Calculated volume per atom, formation energy and density of crystals that contain lead

Using MACE 0.3.16 at the MACE-MPA-0 level, we obtain the volume per atom, formation energy and density for 11 crystals that contain lead. The table below summarizes them. Unlike the other columns, the mean atomic mass requires no calculation, since the formula determines it.

| crystal | structure | volume per atom (Å³) | formation energy (eV/atom) | density (g/cm³) | mean atomic mass (u) |
|---|---|---|---|---|---|
| HgPb2Te3 | Immm | 33.40 | -0.27 | 8.27 | 166 |
| MgPbS2 | P3m1 | 29.09 | -0.86 | 4.22 | 74 |
| In4Sn3Pb | I-42m | 28.75 | 0.06 | 7.38 | 128 |
| Pb4As2O | I4/mmm | 26.46 | -0.21 | 8.92 | 142 |
| ZnPb2N2 | I4/mmm | 18.93 | 0.47 | 8.91 | 102 |
| Si9Pb | C2 | 16.99 | 0.38 | 4.50 | 46 |
| ZrTi2Pb3O9 | P4mm | 14.74 | -2.50 | 7.16 | 64 |
| Si5SnPbC5 | P3m1 | 14.29 | 0.17 | 5.10 | 44 |
| BaTi2PbO6 | P4/mmm | 12.85 | -2.83 | 6.93 | 54 |
| PbTiO3 | P4/mbm | 12.56 | -2.43 | 8.01 | 61 |
| TiAl2PbO6 | R32 | 10.58 | -2.50 | 6.35 | 41 |

For the density, Pb4As2O marks the upper end of the table at 8.92 g/cm³, and MgPbS2 marks the lower end at 4.22 g/cm³. On the whole, the mean atomic mass grows with the density, although the trend admits exceptions.

BaTi2PbO6 and MgPbS2 depart from the trend. With a density of 6.93 g/cm³, BaTi2PbO6 exceeds MgPbS2 (4.22 g/cm³), yet the mean atomic mass of BaTi2PbO6, 54 u, is lower than that of MgPbS2, 74 u. Although the atoms of MgPbS2 weigh more than those of BaTi2PbO6, MgPbS2 has the lower density. Its atoms occupy more space, 29.09 Å³ against 12.85 Å³, and this outweighs their greater mass.